The table lists the maximum shift of a host atom, defect formation energy and gap between filled and empty levels of 8 point defects in crystals that contain oxygen, calculated with PBE in the unnamed code.

| crystal | crystal structure | defect | max. shift of a host atom (Å) | defect formation energy (eV) | gap between filled and empty levels (eV) |
|---|---|---|---|---|---|
| V2ZnO6 | C2 | Zn vacancy, cell of 35 atoms | 0.831 | 6.2 | 0.000 |
| CsInWMoO8 | P3m1 | Cs interstitial, cell of 37 atoms | 0.773 | -0.4 | 0.199 |
| Mg3AlGaO6 | R3m | Ga vacancy, cell of 43 atoms | 0.431 | 8.3 | 0.000 |
| Ti3Se2O4 | C2 | O vacancy (site 2 of 3), cell of 26 atoms | 0.396 | 5.9 | 0.653 |
| GaCuO2 | P6_3/mmc | O vacancy, cell of 31 atoms | 0.386 | 4.4 | 1.152 |
| Zr2HfSiO8 | Cmmm | Hf vacancy, cell of 47 atoms | 0.314 | 14.2 | 0.000 |
| Mg2SiGeO6 | R3 | Mg-on-Si antisite, cell of 40 atoms | 0.263 | 5.5 | 0.000 |
| Si3GeO8 | Cmmm | Ge-on-Si antisite (site 1 of 2), cell of 48 atoms | 0.083 | 3.2 | 3.486 |

A higher defect formation energy mostly goes with a smaller gap between filled and empty levels. Compared with the Cs interstitial in CsInWMoO8, the O vacancy in GaCuO2 has the higher defect formation energy (4.4 eV against -0.4 eV) and still the larger gap between filled and empty levels (1.152 eV against 0.199 eV).